Listed below are 8 crystals of space group P6_3/mmc with their density, net spin moment per atom and volume per atom. All values were computed with LDA using VASP.

\begin{tabular}{lrrr}
\hline
crystal & density (g/cm³) & net moment per atom (μB) & volume per atom (Å³) \\
\hline
EuCuP & 7.622 & 2.3 & 17.90 \\
MnGaPt & 12.897 & 1.1 & 13.72 \\
Fe3Ge & 9.292 & 1.0 & 10.73 \\
Zr2Fe3Ge & 8.494 & 0.6 & 13.77 \\
EuMg2Cu9 & 7.771 & 0.6 & 13.76 \\
TiClF & 3.086 & 0.2 & 18.35 \\
TiFe2 & 7.703 & 0.2 & 11.47 \\
PrMg2Cu9 & 7.673 & 0.2 & 13.73 \\
\hline
\end{tabular}

Of the crystals listed, MnGaPt has the highest density (12.897 g/cm³) and TiClF the lowest (3.086 g/cm³). Crystals with a higher density tend to have a smaller volume per atom. An exception is Zr2Fe3Ge: its density is higher than that of TiFe2 (8.494 g/cm³ against 7.703 g/cm³), yet its volume per atom is larger (13.77 Å³ against 11.47 Å³). Although its volume per atom is larger, Zr2Fe3Ge is denser than TiFe2. The reason is the mean atomic mass, which is 70.44 u for Zr2Fe3Ge and 53.19 u for TiFe2. The density of EuCuP, 7.622 g/cm³, is close to that of TiFe2, 7.703 g/cm³. Their volume per atom differs markedly, 17.90 Å³ against 11.47 Å³.